Using GPAW and PBE0@PBE, we calculated the band gap, ionisation energy and electron affinity for 13 films that contain oxygen, and the table shows the results. The structures themselves were not relaxed in these calculations. That step had been done earlier with r2SCAN.

```
crystal         crystal structure    film  band gap (eV)  ionisation energy (eV)  electron affinity (eV)
In2O3(010)                   Pbcn   8.3 Å          2.364                    8.00                   5.631
SnO2(001)                P4_2/mnm   8.0 Å          2.887                    8.17                   5.283
ZnO(110)              zinc blende   8.0 Å          3.632                    7.81                   4.178
TaNO(001)                  P2_1/c   7.7 Å          3.891                    7.95                   4.055
InHO2(100)                 Pmn2_1   6.7 Å          4.074                    8.39                   4.315
Rb2CO3(10-11)            P6_3/mcm   4.1 Å          4.881                    5.27                   0.392
Y2O3(010)                    Pccn   6.1 Å          5.059                    7.31                   2.252
Sr2HfSnO6(100)               I4/m   5.7 Å          5.263                    7.00                   1.737
MgO(001)                rock salt  12.6 Å          5.928                    6.89                   0.961
KNO3(11-20)                   R3m  11.0 Å          5.995                    7.96                   1.962
SiO2(0001)                 P3_221   9.1 Å          6.502                   10.14                   3.637
LaTaO4(010)                  P2/c  11.3 Å          6.742                    8.28                   1.537
YNbO4(001)                   P2/c   5.3 Å          6.792                    8.83                   2.040
```

Of all the crystals here, YNbO4(001) has the largest band gap (6.792 eV) and In2O3(010) the smallest (2.364 eV). Look down the table and a trend appears: crystals whose band gap is larger usually have an electron affinity that is smaller. Not every crystal fits. SiO2(0001) has a band gap of 6.502 eV and Rb2CO3(10-11) one of 4.881 eV, so the band gap of SiO2(0001) is larger. Yet the electron affinity of SiO2(0001) is larger: 3.637 eV against 0.392 eV.